# Calculated mean nearest-neighbour distance and ionisation energy of films with (111) faces

The table lists the mean nearest-neighbour distance and ionisation energy of 17 films with (111) faces. All values were calculated with r2SCAN in VASP.

```
crystal	crystal structure	film	mean nearest-neighbour distance (Å)	ionisation energy (eV)
BaCl2(111)	fluorite	16.7 Å	3.164	7.4
Cs2SnBr6(111)	Fm-3m	18.7 Å	2.898	6.5
Cu2O(111)	Pn-3m	4.9 Å	1.831	5.3
Li2O(111)	antifluorite	13.2 Å	1.964	4.2
Cs2PtI6(111)	Fm-3m	19.5 Å	2.999	5.6
Cs2SeBr6(111)	Fm-3m	18.5 Å	2.865	6.4
K2S(111)	antifluorite	17.0 Å	3.205	3.3
K2PtBr6(111)	Fm-3m	11.5 Å	2.713	6.5
Li2Se(111)	antifluorite	17.2 Å	2.575	4.8
Mg3P2(111)	Pn-3m	7.0 Å	2.505	4.2
K2Te(111)	antifluorite	14.3 Å	3.529	3.7
Mg2Si(111)	antifluorite	14.6 Å	2.712	3.4
Ag2O(111)	Pn-3m	8.1 Å	2.063	5.2
Rb2TeCl6(111)	Fm-3m	6.1 Å	2.743	6.3
Si3F(111)	–	9 Å, H-capped, F at the surface	1.980	6.8
CaCl2(111)	fluorite	15.3 Å	2.902	7.7
Ca2Si(111)	antifluorite	4.1 Å	3.099	2.8
```

Sorting by ionisation energy does not sort the mean nearest-neighbour distance in any clear way. Of all entries, K2Te(111) shows the largest mean nearest-neighbour distance, 3.529 Å. At the other end is Cu2O(111), with 1.831 Å.